Crystals that contain strontium: band gaps

For 9 crystals that contain strontium, band gaps were calculated with PBEsol, using FLEUR. The results are tabulated below. The crystal structures used here had been relaxed with PBE. Mean atomic mass follows directly from composition and needs no calculation.

| crystal | mean atomic mass (u) | band gap (eV) |
|---|---|---|
| SrSe (rock salt) | 83.3 | 2.152 |
| BaSrZr2S6 (P-6m2) | 60.0 | 0.000 |
| Sr2HfSnO6 (P4/mbm) | 56.8 | 2.611 |
| BaSrRu2O6 (P4/mmm) | 52.3 | 0.000 |
| Sr2ZrSnO6 (P4/mbm) | 48.1 | 2.601 |
| SrMoO3 (cubic perovskite) | 46.3 | 0.000 |
| BaSrTi2O6 (R3m) | 41.7 | 2.340 |
| Sr2FeH6 (Fm-3m) | 26.3 | 1.141 |
| SrLiTiH6 (F-43m) | 16.5 | 0.000 |

Mean atomic mass and band gap show no clear relation in this table.